# Computed values of electron affinity and minimum direct gap for single layers

Listed below are the calculated electron affinity and minimum direct gap of 11 single layers. All values come from PBE0@PBE calculations carried out in GPAW. The crystal structures had been relaxed with PBE+D3(BJ) before these calculations.

```
crystal    electron affinity (eV)  minimum direct gap (eV)
PtO2                        4.635                    4.464
Bi2Se3                      4.549                    2.347
Hf2Se3S                     4.406                    2.103
Ga5In3Se8                   3.432                    3.192
BiI3                        3.377                    4.204
WSe2                        2.828                    2.984
NaGeI3                      2.539                    4.430
AlCl3                       1.503                    7.803
AlOF                        1.400                    8.232
BaSnF4                      0.883                    6.347
Mg2H2O3                     0.586                    4.942
```

Among these crystals, the minimum direct gap of AlOF is the largest, at 8.232 eV. That of Hf2Se3S is the smallest, at 2.103 eV. As a general tendency, the minimum direct gap is smaller where the electron affinity is larger.

An exception is found in PtO2 and WSe2: although the electron affinity of PtO2 is larger (4.635 eV against 2.828 eV), its minimum direct gap is larger than that of WSe2 (4.464 eV against 2.984 eV). The 4 crystals that contain selenium have a mean minimum direct gap of 2.657 eV, while the others have a mean of 5.775 eV.